The table lists the mean nearest-neighbour distance and effective electron mass of 21 crystals that contain sulfur, calculated with PBEsol in GPAW. The column of mean atomic mass is taken from the formula of each crystal.

| crystal | structure | mean atomic mass (u) | mean nearest-neighbour distance (Å) | electron mass (mₑ) |
|---|---|---|---|---|
| Cd4Te2SeS | Pmm2 | 102 | 2.6320 | 0.054 |
| ZnCdSeS | R3m | 72 | 2.4374 | 0.101 |
| Mg2Cd4Se3S3 | P3m1 | 69 | 2.5339 | 0.135 |
| Al2Ag2Se3S | C2 | 67 | 2.3749 | 0.148 |
| Mg3HgSe2S2 | Cmm2 | 62 | 2.4975 | 0.167 |
| Mg2Zn2SeS3 | P3m1 | 44 | 2.3736 | 0.185 |
| Ga2HgS4 | Ama2 | 67 | 2.3227 | 0.197 |
| Mg2ZnCdS4 | Pm | 44 | 2.3937 | 0.208 |
| Mg2ZnCdSO3 | Pm | 38 | 2.0366 | 0.223 |
| AlGaIn2S6 | P1 | 52 | 2.2858 | 0.238 |
| GeSnSe2S2 | C2 | 69 | 2.3123 | 0.244 |
| Cs4Hg2Te3S | Pm | 135 | 2.9939 | 0.405 |
| HfSn3S8 | R-3m | 66 | 2.5587 | 0.416 |
| Cu3PS3 | R3c | 45 | 2.1980 | 0.438 |
| HfSnS4 | Pc | 71 | 2.5350 | 0.552 |
| TiZnSb2S6 | R3 | 55 | 2.4091 | 0.660 |
| Li2InBiS4 | C2/m | 58 | 2.6365 | 0.711 |
| Cs6Cu2SO | P-3m1 | 97 | 3.0423 | 0.775 |
| LuNbS4 | I4_1/a | 66 | 2.3687 | 0.855 |
| CsRbPt3S4 | Cmmm | 104 | 2.6283 | 0.987 |
| FeAsS | P2_1/c | 54 | 2.2309 | 2.659 |

Across these crystals, the effective electron mass gives no clear guide to the mean nearest-neighbour distance.